## Computed electron affinity, minimum direct gap, surface energy and mean nearest-neighbour distance of selected films with (110) faces

GPAW 26.7.0 calculations at the r2SCAN level gave the electron affinity, minimum direct gap, surface energy and mean nearest-neighbour distance of 10 films with (110) faces shown in the table.

| crystal | crystal structure | film | electron affinity (eV) | minimum direct gap (eV) | surface energy (J/m²) | mean nearest-neighbour distance (Å) |
|---|---|---|---|---|---|---|
| LiCl(110) | rock salt | 7.2 Å | 1.2 | 5.874 | 0.4 | 2.39 |
| NaBr(110) | rock salt | 4.2 Å | 1.8 | 4.653 | 0.3 | 2.80 |
| Li2S(110) | antifluorite | 8.1 Å | 1.5 | 4.106 | 0.6 | 2.41 |
| LiGaSe2(110) | I-42d | 4.2 Å | 3.4 | 3.133 | 0.3 | 2.47 |
| CaSe(110) | rock salt | 12.5 Å | 2.3 | 2.376 | 0.9 | 2.89 |
| SrCaTe2(110) | P4/mmm | 12.9 Å | 2.6 | 2.240 | 0.3 | 3.22 |
| AlAs(110) | zinc blende | 12.0 Å | 4.2 | 1.956 | 0.9 | 2.44 |
| ZnO(110) | zinc blende | 9.7 Å | 4.5 | 1.540 | 1.2 | 1.92 |
| GaAs(110) | zinc blende | 6.0 Å | 4.7 | 1.147 | 0.8 | 2.45 |
| GaP(110) | zinc blende | 5.8 Å | 5.0 | 1.091 | 1.0 | 2.35 |

Separating the 3 crystals that contain lithium from the others gives mean surface energies of 0.4 J/m² and 0.8 J/m², respectively. The minimum direct gap and the surface energy tend to change in opposite directions: crystals with a larger minimum direct gap mostly have a lower surface energy. The trend is broken by Li2S(110) and SrCaTe2(110). With 4.106 eV, Li2S(110) has a larger minimum direct gap than SrCaTe2(110) with 2.240 eV, but the surface energy of Li2S(110) (0.6 J/m²) is higher than that of SrCaTe2(110) (0.3 J/m²).